For 14 crystals that contain oxygen we have calculated the band gap, minimum optical phonon frequency, volume per atom and density with LDA, using the unnamed plane-wave code, and the results are collected in the following table.

| crystal | structure | band gap (eV) | min. optical phonon at Γ (cm⁻¹) | volume per atom (Å³) | density (g/cm³) |
|---|---|---|---|---|---|
| GeO2 | rutile | 1.91 | 150 | 9.156 | 6.3 |
| SrSiO3 | cubic perovskite | 3.36 | 253 | 9.470 | 5.7 |
| SiPbO3 | cubic perovskite | 1.86 | 142 | 9.905 | 9.5 |
| BaSiO3 | cubic perovskite | 1.99 | 182 | 10.487 | 6.8 |
| HfO2 | P4_2/nmc | 4.48 | 103 | 10.640 | 11.0 |
| BaRuO3 | cubic perovskite | 0.00 | 148 | 12.176 | 7.8 |
| SiO2 | P3_221 | 5.83 | 127 | 12.223 | 2.7 |
| BaTiO3 | R3m | 2.15 | 160 | 12.279 | 6.3 |
| Ba2ScTiO6 | Fm-3m | 0.00 | 121 | 12.969 | 5.9 |
| BaNbO3 | cubic perovskite | 0.00 | 135 | 13.206 | 7.0 |
| Ba2ScSnO6 | Fm-3m | 0.00 | 90 | 13.745 | 6.5 |
| Ba2ScHfO6 | Fm-3m | 0.00 | 57 | 13.934 | 7.1 |
| Ba2ScZrO6 | Fm-3m | 0.00 | 36 | 14.068 | 6.0 |
| BaPbO3 | R3m | 0.00 | 51 | 15.223 | 8.6 |

- The table suggests that the volume per atom generally runs against the minimum optical phonon frequency: crystals whose minimum optical phonon frequency is higher mostly have a volume per atom that is smaller.
- The tendency does not hold for BaTiO3 and SiPbO3. With a higher minimum optical phonon frequency (160 cm⁻¹ against 142 cm⁻¹), BaTiO3 still has a larger volume per atom (12.279 Å³ against 9.905 Å³).
- Splitting the table into the 4 crystals that contain silicon and those that do not, we find mean values of the minimum optical phonon frequency of 176 cm⁻¹ and 105 cm⁻¹ respectively.